# Electron affinity, surface energy, ionisation energy and minimum direct gap of films that contain barium

The table lists the electron affinity, surface energy, ionisation energy and minimum direct gap of 8 films that contain barium, as calculated with r2SCAN in the unnamed code.

| crystal | crystal structure | film | electron affinity (eV) | surface energy (J/m²) | ionisation energy (eV) | minimum direct gap (eV) |
|---|---|---|---|---|---|---|
| BaAlGeF(101) | P4/nmm | 3.9 Å | 2.365 | 0.65 | 3.4 | 1.0 |
| BaLi2GeS4(100) | I-42m | 6.7 Å | 3.248 | 0.47 | 6.4 | 3.1 |
| BaAgSeF(100) | P4/nmm | 6.5 Å | 2.177 | 0.66 | 3.6 | 1.4 |
| BaMgF4(010) | Cmc2_1 | 7.3 Å | 1.085 | 0.36 | 8.7 | 7.7 |
| Ba2ZnAsN(010) | P2_1/m | 4.1 Å | 1.238 | 0.55 | 2.4 | 1.1 |
| Ba2PdO3(100) | Immm | 3.9 Å | 0.926 | 0.75 | 1.7 | 1.3 |
| BaAgBi(11-20) | P6_3/mmc | 9.8 Å | 3.024 | 0.64 | 3.6 | 0.6 |
| BaSrCa2Sb2O(100) | I4mm | 4.8 Å | 1.466 | 0.74 | 2.4 | 1.0 |

A tendency is seen for the ionisation energy to be lower in crystals whose surface energy is higher. BaAgSeF(100) does not follow this tendency. Compared with Ba2ZnAsN(010), it has the higher surface energy (0.66 J/m² against 0.55 J/m²), but the higher ionisation energy (3.6 eV against 2.4 eV).